# Calculated work function and density of states near the Fermi level for films with (010) faces

For 11 films with (010) faces, work function and density of states near the Fermi level were calculated with PBE, using Quantum ESPRESSO. The results are collected below.

```
crystal             crystal structure                     film  work function (eV)  DOS within 0.2 eV of the Fermi level (states/eV per atom)
TaNbAsP(010)                     Imm2                    5.2 Å               4.466                                                       0.98
TiPtSi2(010)                   Pmc2_1                   13.3 Å               4.691                                                       0.51
Ta3CN2(010)                      Amm2                    4.6 Å               4.305                                                       1.06
RhSi(010)                           –   9 Å, Rh at the surface               4.549                                                       0.31
ZrTi2N3(010)                     Immm                    8.8 Å               2.612                                                       0.50
Pt2W10Si15Ge3(010)                  –  12 Å, Pt at the surface               4.745                                                       0.47
ZrTi3N4(010)                     C2/m                    4.6 Å               3.119                                                       0.56
TiRe(010)                           –   9 Å, Ti at the surface               4.784                                                       1.19
Zr2CoP(010)                    P2_1/m                    3.6 Å               3.505                                                       1.01
HfTiC2(010)                      Pmmn                    6.8 Å               4.145                                                       0.18
TiVWN3(010)                      Amm2                    4.3 Å               4.076                                                       0.69
```

No consistent trend connects the densities of states near the Fermi level to the work functions in this set. The 3 crystals that contain zirconium have a mean work function of 3.079 eV, the others one of 4.470 eV. No crystal in the table exceeds the work function of TiRe(010), 4.784 eV, and none falls below that of ZrTi2N3(010), 2.612 eV. With work functions of 4.145 eV and 4.076 eV, HfTiC2(010) and TiVWN3(010) are close in work function. Their densities of states near the Fermi level, 0.18 states/eV per atom and 0.69 states/eV per atom, differ clearly.